Calculated density and lattice parameter a of crystals of the CsCl type

Below are 10 crystals of the CsCl type with their density and lattice parameter a. All values were calculated with PBEsol using VASP.

```
crystal  density (g/cm³)  a (Å)
PtBi              16.090   3.47
HfRh              13.927   3.23
HfPd              13.420   3.28
ThPb              12.480   3.88
ZrPd               9.056   3.31
GdIn               8.606   3.74
TiPd               8.351   3.13
GaSb               7.165   3.54
SrSe               5.200   3.76
NaSi               2.172   3.39
```

The highest density in the table belongs to PtBi (16.090 g/cm³), the lowest to NaSi (2.172 g/cm³). Knowing the density of a crystal in this table says little about its lattice parameter a. In the series TiPd 8.351 g/cm³, ZrPd 9.056 g/cm³, HfPd 13.420 g/cm³, the density increases at every step down the group.